### Point defects in crystals that contain germanium: gap between filled and empty levels and maximum atomic spin moment

I ran r2SCAN calculations in VASP for 13 point defects in crystals that contain germanium, and the table collects their gap between filled and empty levels and maximum atomic spin moment. I used structures that had already been relaxed with LDA.

| crystal | crystal structure | defect | gap between filled and empty levels (eV) | max. spin moment of an atom (μB) |
|---|---|---|---|---|
| Si3Ge3N8 | R3 | Ge vacancy, cell of 27 atoms | 0.377 | 0.57 |
| SiGeSnN4 | P2_1/m | Ge vacancy, cell of 27 atoms | 0.000 | 0.70 |
| Si2GeN4 | P2_1/m | S-doped, cell of 28 atoms | 0.801 | 0.32 |
| Si5GeN8 | I-4 | Si vacancy (site 2 of 2), cell of 55 atoms | 1.015 | 0.45 |
| Ge3N4 | Fd-3m | V-doped, cell of 28 atoms | 0.104 | 0.98 |
| LuScTiGeO6 | R3 | Hf-doped, cell of 40 atoms | 0.000 | 0.23 |
| SiGeO4 | Pc | Ga-doped, cell of 24 atoms | 0.000 | 0.20 |
| GeC7 | P-43m | Ca-doped, cell of 64 atoms | 0.000 | 0.57 |
| GeO2 | P3_221 | Ge vacancy, cell of 26 atoms | 1.117 | 0.89 |
| Mg2TiGeO6 | R3 | Bi-doped, cell of 40 atoms | 0.557 | 0.18 |
| ZrGeO4 | I-4m2 | Nb-doped, cell of 30 atoms | 0.000 | 0.71 |
| SiGeN2O | Cc | 16.7% Al | 0.000 | 0.16 |
| SiGeSn2O8 | Cmm2 | Sn vacancy (site 1 of 2), cell of 23 atoms | 0.000 | 0.50 |

Of all entries, V-doped Ge3N4 has the largest maximum atomic spin moment, at 0.98 μB, and SiGeN2O with 16.7% Al has the smallest, at 0.16 μB. In this set, gap between filled and empty levels and maximum atomic spin moment do not seem to be related in any clear way.